**Crystals that contain copper: volume per atom and density**

10 crystals that contain copper with their volume per atom and density, calculated with PBE in the unnamed plane-wave code. The mean atomic mass is not calculated but taken from the formula.

| crystal | structure | volume per atom (Å³) | mean atomic mass (u) | density (g/cm³) |
|---|---|---|---|---|
| BeCu2GeSe4 | I-4 | 20.9 | 66 | 5.2 |
| Rb2FeCuF6 | Fm-3m | 15.6 | 40 | 4.3 |
| CuW4 | Cmme | 15.4 | 160 | 17.2 |
| Cu3Hg | Fm-3m | 14.4 | 98 | 11.3 |
| AlCu | P-1 | 14.1 | 45 | 5.3 |
| Cu3Mo2 | P-3m1 | 13.9 | 77 | 9.1 |
| Ca7CuF16 | Fm-3m | 13.6 | 27 | 3.3 |
| Cu2Pt | cubic Laves | 13.0 | 107 | 13.7 |
| CuCrO2 | chalcopyrite | 11.9 | 37 | 5.1 |
| Cu3O2 | P-3m1 | 10.3 | 45 | 7.2 |

On the whole, the higher the density, the higher the mean atomic mass. An exception is Cu3O2: its density is higher than that of BeCu2GeSe4 (7.2 g/cm³ against 5.2 g/cm³), yet its mean atomic mass is lower (45 u against 66 u). BeCu2GeSe4 is less dense than Cu3O2 despite its heavier atoms, because they take up more room: 20.9 Å³ per atom against 10.3 Å³. Density is highest for CuW4 (17.2 g/cm³) and lowest for Ca7CuF16 (3.3 g/cm³).